## Gap between filled and empty levels and substitution energy for a set of potassium-doped crystals

Listed below are 8 potassium-doped crystals with their gap between filled and empty levels and substitution energy. These are calculated values, obtained with r2SCAN in VASP 6.6.1.

<table>
<tr><th>crystal</th><th>crystal structure</th><th>defect</th><th>gap between filled and empty levels (eV)</th><th>substitution energy (eV)</th></tr>
<tr><td>BaF2</td><td>fluorite</td><td>K-doped, cell of 24 atoms</td><td>0.0</td><td>7.3</td></tr>
<tr><td>SrSc2O4</td><td>Cmcm</td><td>K-doped, cell of 42 atoms</td><td>0.1</td><td>4.7</td></tr>
<tr><td>Ca5P8</td><td>C2/m</td><td>K-doped, cell of 26 atoms</td><td>0.0</td><td>2.9</td></tr>
<tr><td>BaCu2O2</td><td>I4_1/amd</td><td>K-doped, cell of 30 atoms</td><td>0.0</td><td>2.8</td></tr>
<tr><td>NaLuS2</td><td>R-3m</td><td>K-doped, cell of 28 atoms</td><td>2.7</td><td>0.2</td></tr>
<tr><td>CsCl</td><td>rock salt</td><td>K-doped, cell of 32 atoms</td><td>5.4</td><td>0.2</td></tr>
<tr><td>CsF</td><td>rock salt</td><td>K-doped, cell of 32 atoms</td><td>6.1</td><td>0.1</td></tr>
<tr><td>AgAuF4</td><td>I4/mcm</td><td>K-doped, cell of 24 atoms</td><td>1.2</td><td>−4.0</td></tr>
</table>

There is a general tendency for the substitution energy to be lower where the gap between filled and empty levels is larger. For K-doped SrSc2O4 and K-doped BaCu2O2 the tendency is reversed. The gap between filled and empty levels is 0.1 eV for K-doped SrSc2O4 and 0.0 eV for K-doped BaCu2O2, while the substitution energy is 4.7 eV and 2.8 eV, so that the substitution energy of K-doped SrSc2O4 is higher despite its larger gap between filled and empty levels. The substitution energy is highest for K-doped BaF2 and lowest for K-doped AgAuF4, at 7.3 eV and −4.0 eV.

All defects considered here are neutral. Their energies are given for atoms exchanged with the pure elements.